### Films with (0001) faces: density of states near the Fermi level, work function and surface energy

The density of states near the Fermi level, work function and surface energy of 10 films with (0001) faces are collected here. Each value is the result of a calculation with LDA in VASP 6.6.1.

| crystal | crystal structure | film | DOS within 0.2 eV of the Fermi level (states/eV per atom) | work function (eV) | surface energy (J/m²) |
|---|---|---|---|---|---|
| Ni(0001) | hcp | 8.0 Å | 2.0 | 5.5 | 2.411 |
| Mn3Ga(0001) | P6_3/mmc | 4.0 Å | 1.2 | 5.2 | 2.086 |
| AlCoW(0001) | P3_112 | 6.4 Å | 0.6 | 4.8 | 2.087 |
| Ti(0001) | hcp | 20.4 Å | 1.3 | 4.7 | 2.227 |
| Ge(0001) | hcp | 10.0 Å | 0.5 | 4.5 | 0.551 |
| Ti3Pb(0001) | P6_3/mmc | 4.7 Å | 1.9 | 4.4 | 1.574 |
| Ti3AgS3(0001) | P6_3/mmc | 11.2 Å | 1.0 | 4.4 | 0.946 |
| Pb(0001) | hcp | 11.7 Å | 0.5 | 4.0 | 0.390 |
| Mg3Sn(0001) | P6_3/mmc | 10.3 Å | 0.4 | 3.8 | 0.564 |
| Hf(0001) | P6/mmm | 13.1 Å | 0.7 | 3.5 | 1.942 |

Where the surface energy is higher, the density of states near the Fermi level is mostly higher too. AlCoW(0001) and Ti3Pb(0001) go against this. Although AlCoW(0001) has the higher surface energy of the two (2.087 J/m² and 1.574 J/m²), its density of states near the Fermi level of 0.6 states/eV per atom is lower than the 1.9 states/eV per atom of Ti3Pb(0001).